# Calculated birefringence, volume per atom and refractive index of crystals of space group R3m

We calculated the birefringence, volume per atom and refractive index of 9 crystals of space group R3m with PBEsol. The runs were done in VASP 6.6.1. The table shows the results.

| crystal | birefringence, extraordinary less ordinary index | volume per atom (Å³) | long-wavelength refractive index |
|---|---|---|---|
| ZnBe3Se4 | 0.0225 | 18.3 | 2.526 |
| Si2GeN4 | 0.0347 | 8.8 | 2.399 |
| NaNbO3 | −0.0916 | 12.3 | 2.309 |
| MgZnS2 | −0.0390 | 20.8 | 2.249 |
| GaAsO3 | −0.0642 | 12.4 | 2.050 |
| InAsO3 | −0.0598 | 15.6 | 1.959 |
| NaBrO3 | −0.1374 | 15.5 | 1.757 |
| KBrO3 | −0.1448 | 16.6 | 1.748 |
| LiBrO3 | −0.1223 | 15.8 | 1.702 |

Crystals with a higher refractive index mostly have a higher birefringence. One exception is NaNbO3. It has a higher refractive index than InAsO3 (2.309 against 1.959), but a lower birefringence (-0.0916 against -0.0598). Consider LiBrO3 -0.1223, NaBrO3 -0.1374, KBrO3 -0.1448. One element goes down a group from each crystal to the next. The birefringence falls every time. The birefringence ranges from -0.1448 for KBrO3 to 0.0347 for Si2GeN4.